The gap between filled and empty levels and maximum atomic spin moment of iron-doped crystals

For 6 iron-doped crystals, the gap between filled and empty levels and maximum atomic spin moment given below were calculated with PBE using CP2K. The crystal structures were relaxed beforehand with PBE+D3(BJ).

| crystal | crystal structure | defect | gap between filled and empty levels (eV) | max. spin moment of an atom (μB) |
|---|---|---|---|---|
| WMoS4 | P-6m2 | Fe-doped, cell of 24 atoms | 0.00 | 1.92 |
| WMoSeS3 | P3m1 | Fe-doped, cell of 24 atoms | 0.00 | 1.92 |
| WMoSe2S2 | P3m1 | Fe-doped, cell of 24 atoms | 0.02 | 1.95 |
| WMo3S8 | Imm2 | Fe-doped, cell of 24 atoms | 0.02 | 1.93 |
| WMo3Se8 | Pmm2 | Fe-doped, cell of 24 atoms | 0.05 | 2.02 |
| WMoSe4 | P-6m2 | Fe-doped, −1.6% biaxial strain in the (0001) plane, cell of 24 atoms | 0.06 | 2.08 |

Crystals with a larger gap between filled and empty levels generally have a larger maximum atomic spin moment as well.